We report the elastic constant C11 and formation energy of 10 crystals that contain platinum, calculated at the PET-MAD-S 1.6 level with UPET.

| crystal | structure | C11 (GPa) | formation energy (eV/atom) |
|---|---|---|---|
| NbPtIrRu | P4mm | 438 | -0.204 |
| TiPtMo2 | P4_2/mmc | 349 | -0.350 |
| InPt6As | P4/mmm | 219 | -0.229 |
| Pt4GePb | P-6m2 | 165 | -0.079 |
| LaPt2 | cubic Laves | 162 | -1.137 |
| Cu2Hg3Pt3 | P4mm | 154 | 0.050 |
| Ga3Pt2Sn | R3m | 128 | -0.581 |
| LiCdPtSn | F-43m | 114 | -0.519 |
| Pt4Te3SeS4 | R3m | 82 | -0.447 |
| Cs4PdPtC4 | P-3m1 | 35 | -0.151 |

The formation energy does not follow the elastic constant C11 in any obvious way here.